## Crystals that contain phosphorus: calculated density and density of states near the Fermi level

Calculations with LDA in VASP 6.6.1 yielded the density and density of states near the Fermi level of 10 crystals that contain phosphorus, which are listed below. The mean atomic mass is not a calculated quantity but follows directly from the chemical formula.

<table>
<tr><th>crystal</th><th>structure</th><th>density (g/cm³)</th><th>DOS within 0.2 eV of the Fermi level (states/eV per atom)</th><th>mean atomic mass (u)</th></tr>
<tr><td>WP</td><td>I4_1md</td><td>12.590</td><td>0.5</td><td>107.4</td></tr>
<tr><td>SrCuP</td><td>P6_3/mmc</td><td>5.160</td><td>0.1</td><td>60.7</td></tr>
<tr><td>WP2</td><td>Cmc2_1</td><td>9.467</td><td>0.2</td><td>81.9</td></tr>
<tr><td>Al2AsP</td><td>R-3m</td><td>3.956</td><td>0.3</td><td>40.0</td></tr>
<tr><td>NbPF</td><td>P-6m2</td><td>5.193</td><td>0.4</td><td>47.6</td></tr>
<tr><td>Ta2NbP3</td><td>P-3m1</td><td>9.723</td><td>0.7</td><td>91.3</td></tr>
<tr><td>TaNbP2</td><td>P4/mmm</td><td>8.940</td><td>0.7</td><td>84.0</td></tr>
<tr><td>MgGa5P4</td><td>R3m</td><td>3.937</td><td>0.3</td><td>49.7</td></tr>
<tr><td>Al5P2N3</td><td>R-3m</td><td>3.681</td><td>0.2</td><td>23.9</td></tr>
<tr><td>CoP</td><td>rock salt</td><td>6.402</td><td>0.9</td><td>45.0</td></tr>
</table>

There is a tendency for the mean atomic mass to increase along with the density: crystals with a higher density mostly have a higher mean atomic mass. Not all crystals follow this pattern. The density is higher for CoP (6.402 g/cm³) than for SrCuP (5.160 g/cm³), whereas the mean atomic mass of CoP (45.0 u) is lower than that of SrCuP (60.7 u). The lower density of SrCuP relative to CoP, despite its heavier atoms, follows from its larger volume per atom: 19.539 Å³ for SrCuP and 11.661 Å³ for CoP. Density being the ratio of mean atomic mass to volume per atom, no further explanation is needed. The density is highest for WP (12.590 g/cm³) and lowest for Al5P2N3 (3.681 g/cm³).